**Results for selenium vacancies (defect formation energy and gap between filled and empty levels)**

The table lists 12 selenium vacancies with their defect formation energy and gap between filled and empty levels. Every value comes from my PBEsol calculations in Quantum ESPRESSO.

```
crystal	crystal structure	defect	defect formation energy (eV)	gap between filled and empty levels (eV)
Zn3Cd3Se5S	P3m1	Se vacancy (site 4 of 5), cell of 35 atoms	2.16	0.69
Pb4TeSe2S	Pmm2	Se vacancy (site 2 of 2), cell of 31 atoms	2.13	0.00
Pb3TeSe2	P2/m	Se vacancy (site 3 of 3), cell of 23 atoms	2.09	0.00
Zn4CdTeSe4	R3m	Se vacancy (site 1 of 4), cell of 29 atoms	2.95	0.00
MgZn3CdSe5	Imm2	Se vacancy (site 5 of 5), cell of 29 atoms	3.31	1.37
CsAsSe2	P2_1/c	Se vacancy (site 4 of 4), cell of 31 atoms	1.03	0.94
SiPb2Se4	P2_1/c	Se vacancy (site 4 of 4), cell of 27 atoms	1.96	1.14
Cd3TeSeS	P3m1	Se vacancy, −1.5% biaxial strain in the (0001) plane, cell of 23 atoms	2.65	0.31
Mg3Zn3Se5O	R3	Se vacancy (site 2 of 3), cell of 23 atoms	3.10	1.67
Sc2Te2Se	–	Se vacancy, sheet, cell of 34 atoms	3.54	0.00
Pb3SeS2	P-3m1	Se vacancy, cell of 23 atoms	2.14	0.00
CdPbSeS	R3m	Se vacancy, cell of 27 atoms	2.04	0.39
```

The Se vacancy in Zn3Cd3Se5S and the Se vacancy in Pb4TeSe2S have nearly the same defect formation energy (2.16 eV and 2.13 eV), but their gaps between filled and empty levels differ clearly: 0.69 eV and 0.00 eV. In this table, gap between filled and empty levels does not follow defect formation energy in any consistent direction. Split by whether they contain tellurium, the crystals give mean gaps between filled and empty levels of 0.06 eV (those 5) and 0.89 eV (the rest). The defects are neutral, and their energies are for atoms exchanged with the pure elements.